# Defect formation energy and maximum shift of a host atom in a set of point defects in crystals that contain hafnium

The defect formation energy and maximum shift of a host atom tabulated here were calculated for 16 point defects in crystals that contain hafnium. The calculations used PET-OMAD-S and were run in UPET 0.3.1.

```
crystal    crystal structure                                               defect  defect formation energy (eV)  max. shift of a host atom (Å)
HfTi5C3N3                 Pm      N-on-C antisite (site 2 of 3), cell of 24 atoms                         -2.09                           0.03
ZrHf                 WC type                         Zr vacancy, cell of 35 atoms                          2.14                           0.04
HfTi2N3                P-3m1  N vacancy (next to 3 Hf and 3 Ti), cell of 23 atoms                          3.14                           0.06
HfAl3                 I4/mmm                  Al-on-Hf antisite, cell of 32 atoms                          2.59                           0.07
HfNbAlC                P-3m1                         Al vacancy, cell of 31 atoms                          2.58                           0.07
Hf2CN                   C2/m                          C vacancy, cell of 31 atoms                          2.18                           0.07
HfNbC2                  Pmmn                         Nb vacancy, cell of 31 atoms                          6.63                           0.08
HfO2                  Pca2_1            O vacancy (4-fold site), cell of 23 atoms                          1.41                           0.08
HfTa2NbC3                R3m           Ta vacancy (6-fold site), cell of 27 atoms                          6.47                           0.09
Hf4CN3                  R-3m           Hf vacancy (next to 6 N), cell of 31 atoms                          2.78                           0.09
HfWTe3S                    –            Te-on-S antisite, sheet, cell of 36 atoms                          1.23                           0.10
Hf2Al3Au                R-3m                         Al vacancy, cell of 23 atoms                          2.11                           0.11
Hf6C5                   C2/m           Hf vacancy (site 2 of 2), cell of 32 atoms                          4.86                           0.13
HfTiCN                P4/mmm                     H interstitial, cell of 33 atoms                          1.23                           0.14
Hf3Ge2                P4/mbm                    Hf interstitial, cell of 41 atoms                          6.19                           0.73
Hf5Al2C3                R-3m                    Hf interstitial, cell of 31 atoms                          1.34                           2.54
```

There is no evident trend linking the maximum shift of a host atom to the defect formation energy across these entries. At 2.54 Å, the maximum shift of a host atom of the Hf interstitial in Hf5Al2C3 exceeds that of every other entry, and at 0.03 Å, the maximum shift of a host atom of the N-on-C antisite in HfTi5C3N3 is below all the rest.

The defects are neutral, and their energies are for atoms exchanged with the pure elements.